This table collects 10 point defects in crystals that contain oxygen. Their gap between filled and empty levels and defect formation energy were calculated with Quantum ESPRESSO at the PBE level.

| crystal | crystal structure | defect | gap between filled and empty levels (eV) | defect formation energy (eV) |
|---|---|---|---|---|
| TiSn3O8 | C222 | Ti-on-Sn antisite (site 1 of 2), cell of 36 atoms | 2.425 | -4.15 |
| LiAg3O2 | Ibam | Li vacancy, cell of 23 atoms | 0.000 | 3.43 |
| Mg5CdO6 | C2/m | Cd-on-Mg antisite (site 2 of 3), cell of 36 atoms | 2.501 | 3.89 |
| Zr2HfTiO8 | P-42m | Hf-on-Zr antisite, cell of 24 atoms | 3.368 | -0.29 |
| Mg2Zn3O5 | R3m | Zn-on-Mg antisite (site 2 of 2), cell of 30 atoms | 1.157 | 2.33 |
| ScAlIn2O4 | P-3m1 | In-on-Sc antisite, cell of 32 atoms | 0.000 | 5.39 |
| SnSiO4 | P-42_1m | Sn vacancy, cell of 23 atoms | 0.000 | 9.37 |
| MgZn3O4 | P3m1 | Zn vacancy (site 2 of 3), cell of 31 atoms | 0.000 | 5.28 |
| MgZnO2 | Amm2 | O vacancy (site 1 of 6), cell of 23 atoms | 1.481 | 4.81 |
| K2TaNbO6 | P4/mmm | K interstitial, cell of 31 atoms | 0.000 | 5.23 |

The defect formation energy spans from -4.15 eV for the Ti-on-Sn antisite in TiSn3O8 up to 9.37 eV for the Sn vacancy in SnSiO4. On the whole, defect formation energy and gap between filled and empty levels move in opposite directions here: a higher defect formation energy usually comes with a smaller gap between filled and empty levels. The trend does not hold for the Cd-on-Mg antisite in Mg5CdO6 and the Zn-on-Mg antisite in Mg2Zn3O5. The Cd-on-Mg antisite in Mg5CdO6 has a higher defect formation energy than the Zn-on-Mg antisite in Mg2Zn3O5 (3.89 eV and 2.33 eV). Its gap between filled and empty levels of 2.501 eV is still larger than the 1.157 eV of the Zn-on-Mg antisite in Mg2Zn3O5. We treat the defects as neutral and take the pure elements as the source and sink for added or removed atoms.